**Data brief: density, mean nearest-neighbour distance and density of states near the Fermi level of crystals that contain titanium**

Using r2SCAN in the unnamed code, the density, mean nearest-neighbour distance and density of states near the Fermi level were calculated for 8 crystals that contain titanium, and the results are tabulated below. Mean atomic masses are given for reference and follow from the formulae.

```
crystal,structure,density (g/cm³),mean atomic mass (u),mean nearest-neighbour distance (Å),DOS within 0.2 eV of the Fermi level (states/eV per atom)
Ti3W5,R32,13.6,133,2.59,1.002
TiWGe2,P4mm,10.1,94,2.67,0.479
TiNi2PtSi4,Pm,7.0,59,2.38,0.532
La2TiFeO6,Fm-3m,6.5,48,2.11,0.237
Ti3InN4,Pm-3m,6.3,39,2.18,0.463
Ti5Cu3,P4/mmm,6.0,54,2.69,0.785
Ti3MoC4,I4/mmm,5.9,36,2.15,0.289
Ti3VSi4,Pmmm,4.6,38,2.57,0.583
```

The largest mean nearest-neighbour distance belongs to Ti5Cu3 and the smallest mean nearest-neighbour distance to La2TiFeO6. Where the mean nearest-neighbour distance is larger, the density of states near the Fermi level is mostly higher too. Compare TiWGe2 with Ti3VSi4: the mean nearest-neighbour distance is 2.67 Å against 2.57 Å, so larger for TiWGe2, while the density of states near the Fermi level of TiWGe2 is lower, 0.479 states/eV per atom against 0.583 states/eV per atom.